### Computed density, transverse speed of sound, elastic constant C44 and longitudinal speed of sound for a set of crystals that contain yttrium

Listed here are 9 crystals that contain yttrium together with their density, transverse speed of sound, elastic constant C44 and longitudinal speed of sound, as calculated in the unnamed plane-wave code at the r2SCAN level.

| crystal | structure | density (g/cm³) | transverse speed of sound (km/s) | C44 (GPa) | longitudinal speed of sound (km/s) |
|---|---|---|---|---|---|
| YAlO3 | cubic perovskite | 5.45 | 5.321 | 165 | 8.86 |
| Y3InN4 | I4/mmm | 6.38 | 4.209 | 121 | 7.06 |
| Y3Sc2InP6 | P3m1 | 4.29 | 3.548 | 50 | 6.20 |
| Y3CdN | Pm-3m | 5.82 | 3.340 | 66 | 5.45 |
| YSc2InAs4 | I4/mmm | 5.48 | 2.949 | 41 | 5.18 |
| YRh | CsCl type | 7.99 | 2.140 | 38 | 4.55 |
| YCu | CsCl type | 6.09 | 2.474 | 37 | 4.52 |
| Y3Sc2InSb6 | P3m1 | 5.90 | 2.281 | 32 | 4.20 |
| YAu | CsCl type | 10.30 | 1.776 | 35 | 3.66 |

Where the transverse speed of sound is higher, the density is usually lower, although the relation is not strict. The tendency does not hold for Y3InN4 and YSc2InAs4. Although Y3InN4 has a higher transverse speed of sound (4.209 km/s, against 2.949 km/s for YSc2InAs4), its density of 6.38 g/cm³ is higher than the 5.48 g/cm³ of YSc2InAs4. Averaged over the 3 crystals that contain scandium, the density is 5.22 g/cm³, compared with 7.00 g/cm³ for the others. It should be borne in mind that such calculations do not establish whether all of these crystals can be made. Some are only on paper.